# Calculated distance to the site's neighbours and change in volume per atom for phosphorus-doped crystals

Each row gives one of 19 phosphorus-doped crystals, with the distance to the site's neighbours and change in volume per atom calculated with PET-MAD-S 1.6+D3(BJ) in UPET.

| crystal | crystal structure | defect | mean distance to neighbours (Å) | change in volume (%) |
|---|---|---|---|---|
| Sb2Se3 | Pnma | P-doped, cell of 40 atoms | 2.590 | -0.826 |
| Zr2Sn2Se5S3 | Cm | P-doped, cell of 24 atoms | 2.576 | -0.571 |
| TiS3 | P2_1/m | P-doped, cell of 32 atoms | 2.541 | -0.191 |
| InTe | R3m | P-doped, cell of 28 atoms | 2.535 | -2.148 |
| ZrSeS | C2/m | P-doped, cell of 36 atoms | 2.530 | -0.191 |
| HfS2 | CdI2 type | P-doped, +1.6% biaxial strain in the (0001) plane, cell of 27 atoms | 2.522 | -0.482 |
| HfSeS | P2/m | P-doped, cell of 24 atoms | 2.512 | -1.319 |
| HfSe2 | CdI2 type | P-doped, −3% biaxial strain in the (0001) plane, cell of 27 atoms | 2.498 | -0.757 |
| GaInSe2 | R3m | P-doped, cell of 28 atoms | 2.490 | -0.802 |
| PtSnSe2S2 | Pm | P-doped, cell of 24 atoms | 2.439 | -1.532 |
| WMoTeS3 | P3m1 | P-doped, cell of 24 atoms | 2.436 | -0.356 |
| WSeS | P-6m2 | P-doped, cell of 24 atoms | 2.432 | -0.138 |
| WS2 | P6_3/mmc | P-doped, +2% biaxial strain in the (0001) plane, cell of 24 atoms | 2.429 | 0.035 |
| WMoS4 | P-3m1 | P-doped, cell of 48 atoms | 2.423 | 0.054 |
| MoSeS | R3m | P-doped, −3% biaxial strain in the (0001) plane, cell of 36 atoms | 2.408 | -0.163 |
| Ga3InAs4 | P3m1 | P-doped, cell of 48 atoms | 2.403 | -0.486 |
| CuInS2 | I-42d | P-doped, cell of 32 atoms | 2.336 | 0.161 |
| Al2CS | R3m | P-doped, cell of 28 atoms | 2.329 | 3.581 |
| Zn6SeS5 | P3m1 | P-doped, cell of 48 atoms | 2.271 | 0.173 |

A larger change in volume per atom mostly goes with a smaller distance to the site's neighbours. P-doped TiS3 runs against this: its change in volume per atom is larger than that of P-doped PtSnSe2S2 (-0.191 % against -1.532 %), yet its distance to the site's neighbours is larger (2.541 Å against 2.439 Å). Of the crystals listed, P-doped Al2CS has the largest change in volume per atom, at 3.581 %, and P-doped InTe the smallest, at -2.148 %.